For this exercise, 12 crystals that contain nickel were calculated with PBEsol in GPAW, and the table gives their degree of spin polarisation near the Fermi level and net spin moment per atom.

\begin{tabular}{lrr}
\hline
crystal & degree of spin polarisation (\%) & net moment per atom (μB) \\
\hline
Co6NiPt (Pmm2) & 62.34 & 1.36 \\
Ni2PdPt (Pmm2) & 68.90 & 0.54 \\
NiPd (C2/m) & 75.88 & 0.52 \\
Fe2Ni4PtIr (Pmm2) & 20.56 & 1.15 \\
NiCu (P2/m) & 47.62 & 0.17 \\
FeCo2Ni2Pt3 (P4mm) & 54.65 & 1.06 \\
MnNiPd2 (Pmm2) & 11.95 & 1.08 \\
ZrMnNi2 (Amm2) & 7.84 & 0.92 \\
MnNiRuGe (F-43m) & 32.01 & 1.05 \\
MnAlNi2 (Heusler) & 32.81 & 1.00 \\
Co2NiAg (Pmm2) & 69.61 & 0.99 \\
CoNi (P4/nmm) & 74.39 & 1.11 \\
\hline
\end{tabular}

Looking down the net spin moment per atom column, the largest value belongs to Co6NiPt (1.36 μB) and the smallest to NiCu (0.17 μB). If we sort the crystals by degree of spin polarisation near the Fermi level, the net spin moment per atom goes up and down without a clear pattern. The 4 crystals that contain cobalt have a mean net spin moment per atom of 1.13 μB. The others have a mean of 0.80 μB.